## Formation energy and mean nearest-neighbour distance of crystals that contain gadolinium

Here are 15 crystals that contain gadolinium. Their formation energy and mean nearest-neighbour distance were calculated with SevenNet-0 in SevenNet.

```
crystal       structure  formation energy (eV/atom)  mean nearest-neighbour distance (Å)
GdGa3O6            C2/m                       -2.24                                 1.92
Gd3SnC            Pm-3m                       -0.65                                 2.68
GdY3Sc4O12           Pm                       -3.57                                 2.14
CeGd3O4            Amm2                       -2.75                                 2.32
GdN           rock salt                       -1.61                                 2.50
GdY3Al4O12           Pm                       -3.34                                 1.99
GdNi2       cubic Laves                       -0.40                                 2.69
Gd3TiC            Pm-3m                        0.06                                 2.71
NaGdTi2O6         I-42m                       -3.03                                 2.06
GdAs          rock salt                       -1.54                                 2.95
GdCN2F             Cmcm                       -1.69                                 1.66
Ce2GdO3           P-3m1                       -2.91                                 2.47
GdMg2       cubic Laves                       -0.10                                 3.21
GdZn2       cubic Laves                       -0.33                                 2.90
GdInO3             C2/m                       -2.47                                 2.18
```

Gd3TiC has the highest formation energy (0.06 eV/atom), GdY3Sc4O12 the lowest (-3.57 eV/atom). The formation energy and the mean nearest-neighbour distance tend to move together: higher formation energy, larger mean nearest-neighbour distance. Compare GdCN2F and GdY3Sc4O12: the formation energy of GdCN2F is higher (-1.69 eV/atom against -3.57 eV/atom), while its mean nearest-neighbour distance is smaller (1.66 Å against 2.14 Å). Ce2GdO3 and GdGa3O6 go against the trend too. The formation energy is higher for GdGa3O6 (-2.24 eV/atom against -2.91 eV/atom), but the mean nearest-neighbour distance of GdGa3O6 is smaller (1.92 Å against 2.47 Å). Averaged over the 7 crystals that contain oxygen, the formation energy is -2.90 eV/atom, against -0.78 eV/atom for the rest.